For a first look at point defects in crystals that contain mercury, the table shows the substitution energy and distance to the site's neighbours of 9 of them, as calculated with r2SCAN in VASP.

```
crystal      crystal structure                      defect  substitution energy (eV)  mean distance to neighbours (Å)
MgHgSe2                    R3m   P-doped, cell of 28 atoms                      2.55                           2.4630
Zn2HgS3                   P3m1   P-doped, cell of 36 atoms                      1.59                           2.3996
MgHg2Te2S                 P3m1   V-doped, cell of 24 atoms                      1.57                           2.2996
HgS                zinc blende  As-doped, cell of 54 atoms                      1.54                           2.4982
ZnHgSe2                   P3m1  Sb-doped, cell of 32 atoms                      1.51                           2.6657
Hg2Pt                   P4/mmm  Co-doped, cell of 24 atoms                      1.11                           2.7930
Cd3Hg3Se4S2               P3m1  Br-doped, cell of 36 atoms                     -0.07                           3.0108
CdHgS2                   P-4m2  Zn-doped, cell of 32 atoms                     -0.29                           2.3556
Cd4Hg2SeS5                P3m1  Al-doped, cell of 36 atoms                     -1.42                           2.3728
```

Of all the crystals in the table, Br-doped Cd3Hg3Se4S2 has the largest distance to the site's neighbours, 3.0108 Å, and V-doped MgHg2Te2S has the smallest, 2.2996 Å. The distance to the site's neighbours does not follow the substitution energy in any clear way for these crystals.